We look at the formation energy, lattice parameter b and lattice parameter a of 7 crystals of space group Pmmm that contain silver. The numbers are calculated, not measured. The method is PBEsol, and the program is the unnamed code.

\begin{tabular}{lrrr}
\hline
crystal & formation energy (eV/atom) & b (Å) & a (Å) \\
\hline
NaAgCl2 & -1.1341 & 5.5240 & 3.94 \\
CuAgRu2 & 0.5428 & 4.1132 & 2.62 \\
NiAgW2 & 0.4383 & 4.0770 & 2.65 \\
Ag3Pt & 0.0088 & 4.0399 & 2.82 \\
NiAgPd4Sn2 & -0.3622 & 4.0119 & 3.88 \\
Al5Ag & -0.0128 & 3.9950 & 2.84 \\
In2CuAg & 0.0846 & 3.7155 & 3.02 \\
\hline
\end{tabular}

The range of the lattice parameter a runs from 2.62 Å for CuAgRu2 to 3.94 Å for NaAgCl2. A larger lattice parameter a usually means a lower formation energy in this table. The link is a tendency, not an exact one. Compare In2CuAg with Ag3Pt. The lattice parameter a of In2CuAg is larger, 3.02 Å against 2.82 Å. But the formation energy of In2CuAg is higher, 0.0846 eV/atom against 0.0088 eV/atom.